Crystals of space group R-3m compared by elastic constant C11, volume per atom and formation energy

The table below gathers 9 crystals of space group R-3m and gives their elastic constant C11, volume per atom and formation energy, all calculated with MACE-MPA-0 in MACE.

| crystal | C11 (GPa) | volume per atom (Å³) | formation energy (eV/atom) |
|---|---|---|---|
| Ti3Nb2N5 | 467 | 10.06 | −1.47 |
| ZrTaSi2 | 220 | 17.93 | −0.44 |
| Zr2Co3Ni | 260 | 13.86 | −0.34 |
| Zr2V3Mn | 195 | 16.01 | −0.09 |
| Al2Cu3Ru3 | 268 | 13.56 | −0.07 |
| La2GaAgAu4 | 69 | 23.04 | −0.63 |
| CoNiRu2 | 455 | 12.58 | 0.19 |
| Mg4SnO5 | 249 | 10.91 | −2.39 |
| Mg2Ga3InO8 | 259 | 11.36 | −2.20 |

Broadly speaking, a larger volume per atom goes hand in hand with a lower elastic constant C11 in this table. The comparison between Al2Cu3Ru3 and Mg4SnO5 breaks the pattern. The volume per atom is 13.56 Å³ for Al2Cu3Ru3 and 10.91 Å³ for Mg4SnO5, but the elastic constant C11 of Al2Cu3Ru3, 268 GPa, is higher than the 249 GPa found for Mg4SnO5. The highest elastic constant C11 in the table belongs to Ti3Nb2N5, at 467 GPa, while La2GaAgAu4 sits at the other end with 69 GPa.